## The lattice parameter a and minimum direct gap of crystals of space group P3m1 from calculations

Below, the table shows the lattice parameter a and minimum direct gap of 8 crystals of space group P3m1, as we calculate them with revPBE+D3(BJ) in Quantum ESPRESSO. The column for mean atomic mass needs no calculation, since the formula alone determines it.

\begin{tabular}{lrrr}
\hline
crystal & a (Å) & mean atomic mass (u) & minimum direct gap (eV) \\
\hline
CdPbI4 & 4.3431 & 137.87 & 2.3 \\
Cd2SeS & 4.2195 & 83.96 & 0.9 \\
Mg2SeS & 4.0788 & 39.91 & 3.2 \\
GaInP2 & 3.9663 & 61.62 & 0.8 \\
GaInN2 & 3.3565 & 53.14 & 0.4 \\
Ga3InN4 & 3.2699 & 47.50 & 0.8 \\
Ga3AsN4 & 3.2134 & 42.51 & 0.7 \\
GaAlN2 & 3.1379 & 31.18 & 3.0 \\
\hline
\end{tabular}

Most crystals follow one pattern here: the larger the lattice parameter a, the higher the mean atomic mass. Mg2SeS does not follow this trend. Its lattice parameter a is larger than that of GaInN2 (4.0788 Å against 3.3565 Å), but its mean atomic mass is lower (39.91 u against 53.14 u). The largest lattice parameter a we find is that of CdPbI4, 4.3431 Å, and the smallest lattice parameter a is that of GaAlN2, 3.1379 Å.